Band gaps of crystals of space group P-31m

Let's look at 6 crystals of space group P-31m. We use FLEUR MaX-R8.1 with LDA to calculate their band gaps, and the table sums them up. We don't relax the structures in these runs. That step uses PBE, a different method, and happens first. One column is not a calculated result: the mean atomic mass, which we read off the formula.

| crystal | band gap (eV) | mean atomic mass (u) |
|---|---|---|
| Ta2N | 0.00 | 125.30 |
| PbAs2O6 | 2.05 | 50.34 |
| W2C | 0.00 | 126.56 |
| Ta2C | 0.00 | 124.64 |
| SrSb2O6 | 2.63 | 47.46 |
| AlGa2In3Cu6O12 | 0.43 | 45.17 |

The 3 crystals that contain oxygen have a mean band gap of 1.70 eV, and the others have one of 0.00 eV. Mean atomic mass and band gap tend to pull in opposite directions here: a higher mean atomic mass usually comes with a smaller band gap. PbAs2O6 breaks this: its mean atomic mass is 50.34 u against 45.17 u for AlGa2In3Cu6O12, so it has the higher mean atomic mass, yet its band gap of 2.05 eV is larger than the 0.43 eV of AlGa2In3Cu6O12.